**Refractive index at 589 nm with excitons and refractive index at 589 nm of crystals that contain oxygen**

For 7 crystals that contain oxygen I computed the refractive index at 589 nm with excitons and refractive index at 589 nm with HSE06+BSE in VASP, and the results are collected in the table below. The geometries used here come from an earlier relaxation with r2SCAN. The mean atomic mass given in the table is derived from the formula alone.

| crystal | structure | mean atomic mass (u) | refractive index at 589 nm, with excitons | refractive index at 589 nm |
|---|---|---|---|---|
| Ba2TaBiO6 | R-3 | 76 | 2.452 | 2.455 |
| Zr3HfO8 | I-42m | 48 | 2.289 | 2.305 |
| TaNbIn2O8 | P2 | 53 | 2.271 | 2.294 |
| LaAlO3 | R-3c | 43 | 2.152 | 2.155 |
| ZnGeO3 | R3c | 37 | 2.078 | 2.063 |
| ZnGeO3 | R-3 | 37 | 1.992 | 2.018 |
| ZnSiO3 | R3c | 28 | 1.915 | 1.905 |

The refractive index at 589 nm is highest for Ba2TaBiO6, at 2.455, and lowest for ZnSiO3, at 1.905. In this set, the order by refractive index at 589 nm matches the order by refractive index at 589 nm with excitons entry for entry.